Table of crystals that contain potassium with their computed Poisson's ratio, transverse speed of sound, volume per atom and longitudinal speed of sound

The table below lists 9 crystals that contain potassium with their Poisson's ratio, transverse speed of sound, volume per atom and longitudinal speed of sound. All of these values come from PBE+D3(BJ) calculations run in CP2K 2026.2.

| crystal | Poisson's ratio | transverse speed of sound (km/s) | volume per atom (Å³) | longitudinal speed of sound (km/s) |
|---|---|---|---|---|
| Cs5KTe2H2 (I4/mmm) | 0.1906 | 1.58 | 39.24 | 2.56 |
| K3LiI4 (Pm-3m) | 0.2724 | 1.53 | 39.59 | 2.73 |
| K2AlInTe4 (I-42m) | 0.2334 | 1.76 | 32.36 | 2.98 |
| KLi3I4 (Pm-3m) | 0.2413 | 1.78 | 31.15 | 3.05 |
| RbKSn2O3 (R-3m) | 0.2390 | 2.10 | 22.68 | 3.59 |
| KCl (rock salt) | 0.2701 | 2.25 | 31.05 | 4.01 |
| K2BaS2 (P-3m1) | 0.2826 | 2.22 | 32.50 | 4.04 |
| KBiO2 (R-3m) | 0.2629 | 2.47 | 17.70 | 4.36 |
| KBiO3 (cubic perovskite) | 0.1865 | 3.27 | 15.81 | 5.27 |

The volume per atom is largest for K3LiI4 (39.59 Å³) and smallest for KBiO3 (15.81 Å³). The transverse speed of sound and the volume per atom mostly pull in opposite directions here. Where the transverse speed of sound is higher, the volume per atom is usually smaller.

One pair that breaks the pattern is K2BaS2 and KLi3I4. The transverse speed of sound of K2BaS2 is 2.22 km/s and that of KLi3I4 is 1.78 km/s, yet the volume per atom of K2BaS2, 32.50 Å³, is larger than the 31.15 Å³ of KLi3I4. A quick split helps here: the 3 crystals that contain oxygen come to 18.73 Å³ in mean volume per atom, the others to 34.31 Å³.